## Minimum direct gaps across crystals that contain indium

I calculated the minimum direct gaps for 9 crystals that contain indium with B3PW91, using VASP, and put the results in the table below. Before these calculations, the structures had been relaxed with r2SCAN, which is another method. The mean atomic mass isn't a calculated result. It follows directly from the formula.

```
crystal             mean atomic mass (u)  minimum direct gap (eV)
LiInO2 (I4_1/amd)                  38.44                      4.3
ZnInNO (Pmc2_1)                    52.55                      1.6
GaIn5N6 (P3m1)                     60.66                      1.2
GaIn5P6 (P3m1)                     69.14                      1.6
In2AsP (I-42d)                     83.88                      1.1
AlIn4As5 (I-4m2)                   86.09                      1.0
In2CuAsSe2 (I-4m2)                 87.67                      0.6
In2CuAsTe2 (I-4m2)                103.88                      0.8
GaIn5Sb6 (P3m1)                   114.53                      0.4
```

Crystals with a higher mean atomic mass mostly have a smaller minimum direct gap, though not in every case. One exception is GaIn5P6 compared with GaIn5N6: the mean atomic mass of GaIn5P6 is higher (69.14 u against 60.66 u), but its minimum direct gap is larger, at 1.6 eV against 1.2 eV. LiInO2 has the largest minimum direct gap in the table (4.3 eV), and GaIn5Sb6 has the smallest minimum direct gap (0.4 eV).

One caveat: these calculations say nothing about whether every crystal here can be made, and some are purely hypothetical.